Debye temperature, elastic constant C44, Poisson's ratio and linear thermal expansion coefficient at 300 K of crystals that contain vanadium

The 9 crystals that contain vanadium in the table are listed with their Debye temperature, elastic constant C44, Poisson's ratio and linear thermal expansion coefficient at 300 K. These were obtained from calculations with PET-OMAD-S in UPET.

\begin{tabular}{lrrrr}
\hline
crystal & elastic Debye temperature (K) & C44 (GPa) & Poisson's ratio & linear thermal expansion at 300 K (×10⁻⁶/K) \\
\hline
VN (WC type) & 1019.9 & 245 & 0.17 & 5.58 \\
VRuN (P4/nmm) & 629.4 & 120 & 0.28 & 8.29 \\
Ta2VN3 (P-6m2) & 627.0 & 194 & 0.23 & 5.57 \\
VCoSi (half-Heusler) & 587.7 & 103 & 0.28 & 6.06 \\
V2C (CdI2 type) & 587.3 & 56 & 0.32 & 5.14 \\
V3Si (Pm-3n) & 542.6 & 81 & 0.30 & 8.45 \\
V3Sb (Pm-3n) & 446.9 & 73 & 0.29 & 8.75 \\
V2RuW (Heusler) & 441.2 & 109 & 0.29 & 6.10 \\
V3Pt (Pm-3n) & 426.0 & 86 & 0.30 & 7.52 \\
\hline
\end{tabular}

Highest value of Poisson's ratio: V2C, 0.32. Lowest value: VN, 0.17. The elastic constant C44 tends to fall as the Poisson's ratio rises.

An exception: V3Pt, with a higher Poisson's ratio than V3Sb (0.30 against 0.29), has an elastic constant C44 of 86 GPa, which is higher than the 73 GPa of V3Sb. Averaged over the 3 crystals that contain nitrogen, the Poisson's ratio is 0.23. Averaged over the others, it is 0.30.